I computed density and volume per atom for 16 crystals of two elements with PBE, using the unnamed code. The results are in the table. I took the mean atomic mass from the formula, not from the calculations.

| crystal | mean atomic mass (u) | density (g/cm³) | volume per atom (Å³) |
|---|---|---|---|
| CsW3 (Fm-3m) | 171 | 15.02 | 18.92 |
| InOs (WC type) | 153 | 14.57 | 17.39 |
| CdW2 (R-3m) | 160 | 14.14 | 18.80 |
| Ta2Sn (CdI2 type) | 160 | 13.73 | 19.38 |
| MoGe (Fd-3m) | 84 | 8.71 | 16.06 |
| Zr2Mo (antifluorite) | 93 | 6.75 | 22.84 |
| La3Fe (Im-3m) | 118 | 6.43 | 30.52 |
| Zr3Ti (I4/mmm) | 80 | 6.14 | 21.74 |
| AlNi (C2/m) | 43 | 5.65 | 12.60 |
| SbSe2 (fluorite) | 93 | 5.62 | 27.53 |
| Zr2C3 (R-3c) | 44 | 5.08 | 14.29 |
| NaTe2 (C2/m) | 93 | 4.57 | 33.73 |
| AlAs (wurtzite) | 51 | 3.60 | 23.49 |
| Mg5Te2 (P3m1) | 54 | 3.41 | 26.22 |
| Cs4Au (Im-3m) | 146 | 3.01 | 80.44 |
| NaP2 (fluorite) | 28 | 2.39 | 19.64 |

Of all entries, CsW3 has the highest density (15.02 g/cm³) and NaP2 the lowest (2.39 g/cm³). Crystals with a higher mean atomic mass mostly have a higher density too. Cs4Au and Zr3Ti go against this. Cs4Au has the higher mean atomic mass (146 u against 80 u), yet its density is lower: 3.01 g/cm³ against 6.14 g/cm³. Cs4Au is less dense than Zr3Ti even though its atoms are heavier. They take up more room: 80.44 Å³ per atom against 21.74 Å³. Since density is mean atomic mass over volume per atom, that accounts for the difference. A further case is NaTe2 and AlNi. NaTe2 has a higher mean atomic mass than AlNi (93 u vs. 43 u), while its density is lower (4.57 g/cm³ vs. 5.65 g/cm³). For NaTe2 the volume per atom is 33.73 Å³, for AlNi only 12.60 Å³. This outweighs the heavier atoms of NaTe2, so NaTe2 ends up less dense, as density is mean atomic mass over volume per atom.